### Table of formation energy and volume per atom for crystals of space group Pmmm

For 17 crystals of space group Pmmm I computed formation energy and volume per atom at the AM05 level in SIESTA 5.4.2. The table gives the values. I did not calculate the mean atomic mass. It is taken from the formula of each crystal.

<table>
<tr><th>crystal</th><th>formation energy (eV/atom)</th><th>volume per atom (Å³)</th><th>mean atomic mass (u)</th></tr>
<tr><td>Hf2NbWGe8</td><td>-0.277</td><td>16.401</td><td>101.2</td></tr>
<tr><td>CsSnIBrCl</td><td>-1.350</td><td>39.935</td><td>98.8</td></tr>
<tr><td>CsSnBr2Cl</td><td>-1.438</td><td>36.910</td><td>89.4</td></tr>
<tr><td>NbWMo2Ge8</td><td>-0.204</td><td>15.202</td><td>87.5</td></tr>
<tr><td>ZrHf3N4</td><td>-2.044</td><td>11.524</td><td>85.3</td></tr>
<tr><td>NbV2WGe8</td><td>-0.204</td><td>14.937</td><td>80.0</td></tr>
<tr><td>Hf3TiN4</td><td>-2.024</td><td>10.970</td><td>79.9</td></tr>
<tr><td>Hf2TiNbN4</td><td>-1.837</td><td>10.751</td><td>69.2</td></tr>
<tr><td>LiLaCdP2</td><td>-0.789</td><td>19.304</td><td>64.0</td></tr>
<tr><td>ZrHf2SiO8</td><td>-3.134</td><td>11.490</td><td>50.4</td></tr>
<tr><td>Zr2TiNbN4</td><td>-1.822</td><td>10.965</td><td>47.4</td></tr>
<tr><td>Sr3HfF10</td><td>-4.021</td><td>13.174</td><td>45.1</td></tr>
<tr><td>HfGe3F10</td><td>-2.621</td><td>11.865</td><td>41.9</td></tr>
<tr><td>ZrHfSiGeO8</td><td>-2.621</td><td>10.902</td><td>41.5</td></tr>
<tr><td>ZrTiH2</td><td>-0.450</td><td>11.228</td><td>35.3</td></tr>
<tr><td>Ti2GeSnO8</td><td>-2.374</td><td>10.796</td><td>34.6</td></tr>
<tr><td>TiGeO4</td><td>-2.414</td><td>10.073</td><td>30.7</td></tr>
</table>

As a rule, the mean atomic mass is higher where the volume per atom is larger, though not in every case. An exception is Sr3HfF10: its volume per atom (13.174 Å³) is larger than that of Hf3TiN4 (10.970 Å³), yet its mean atomic mass (45.1 u) is lower than that of Hf3TiN4 (79.9 u). I find the largest volume per atom for CsSnIBrCl (39.935 Å³) and the smallest for TiGeO4 (10.073 Å³).